The following table gives the minimum direct gap and electron affinity for 11 films with (110) faces. Every entry is the result of an HSE06 calculation performed with VASP. The atomic positions and cell shapes are those obtained by an earlier relaxation with r2SCAN.

| crystal | crystal structure | film | minimum direct gap (eV) | electron affinity (eV) |
|---|---|---|---|---|
| NaH(110) | rock salt | 6.8 Å | 4.4 | 1.10 |
| ScN(110) | zinc blende | 10.3 Å | 2.7 | 1.77 |
| NaI(110) | rock salt | 11.3 Å | 4.2 | 2.13 |
| Cs2PtH3F3(110) | Fmm2 | 12.4 Å | 3.9 | 2.44 |
| CuI(110) | zinc blende | 6.3 Å | 2.8 | 3.67 |
| GaSb(110) | zinc blende | 10.8 Å | 1.5 | 3.74 |
| TiRhAs(110) | half-Heusler | 10.3 Å | 0.5 | 3.79 |
| In2SbAs(110) | I-42d | 13.4 Å | 1.1 | 3.95 |
| InAs(110) | zinc blende | 6.4 Å | 1.5 | 4.21 |
| HgS(110) | zinc blende | 8.3 Å | 1.6 | 4.57 |
| InN(110) | zinc blende | 14.1 Å | 0.9 | 4.84 |

The minimum direct gap ranges from 0.5 eV for TiRhAs(110) to 4.4 eV for NaH(110). By and large, electron affinity and minimum direct gap run against each other in this table. A counterexample: HgS(110) (electron affinity 4.57 eV, minimum direct gap 1.6 eV) and TiRhAs(110) (electron affinity 3.79 eV, minimum direct gap 0.5 eV). The electron affinity of HgS(110) is larger, yet its minimum direct gap is larger. If I take only the 3 crystals that contain arsenic, the mean minimum direct gap comes to 1.0 eV. The remaining crystals give a mean of 2.8 eV.